# Computed surface energy, band gap and ionisation energy for films that contain silicon

All values in the table were calculated with r2SCAN using VASP 6.6.1. They cover the surface energy, band gap and ionisation energy of 13 films that contain silicon.

| crystal | crystal structure | film | surface energy (J/m²) | band gap (eV) | ionisation energy (eV) |
|---|---|---|---|---|---|
| Ca2Si(111) | antifluorite | 4.1 Å | 0.537 | 0.883 | 2.80 |
| HfSiC2(11-20) | P3m1 | 6.7 Å | 1.590 | 1.406 | 3.83 |
| Ti2Pt2SiGe(11-20) | R3m | 10.4 Å | 2.195 | 0.210 | 4.34 |
| TaSiC2(11-20) | R3m | 6.4 Å | 1.933 | 0.316 | 4.34 |
| MgSiN2(11-20) | R-3m | 8.5 Å | 2.198 | 2.931 | 4.81 |
| Ag2HgSiTe4(100) | I-42m | 15.7 Å | 0.360 | 0.779 | 5.60 |
| ZnSiP2(110) | I-42d | 9.5 Å | 0.984 | 1.203 | 5.81 |
| Rb2SiI5Br(100) | I4mm | 7.9 Å | 0.087 | 1.054 | 6.00 |
| Ge2SiN4(010) | P2_1/m | 7.6 Å | 2.494 | 1.319 | 6.09 |
| SiN2(001) | Pa-3 | 8.9 Å | 2.509 | 3.871 | 6.11 |
| Al2Si2O7(001) | C2/c | 8.8 Å | 1.641 | 5.456 | 6.98 |
| CaLi2SiO4(100) | I-42m | 7.6 Å | 1.230 | 4.198 | 7.22 |
| K2SiF6(110) | Fm-3m | 8.6 Å | 0.234 | 7.889 | 8.76 |

In the table, Ti2Pt2SiGe(11-20) has the smallest band gap, 0.210 eV, and K2SiF6(110) the largest, 7.889 eV. Crystals with a higher ionisation energy tend to have a larger band gap as well. Ag2HgSiTe4(100) has a higher ionisation energy than HfSiC2(11-20), 5.60 eV against 3.83 eV, but a smaller band gap, 0.779 eV against 1.406 eV. This runs against the trend. A further exception: Rb2SiI5Br(100) has the higher ionisation energy (6.00 eV against 4.81 eV for MgSiN2(11-20)), yet its band gap is smaller (1.054 eV against 2.931 eV).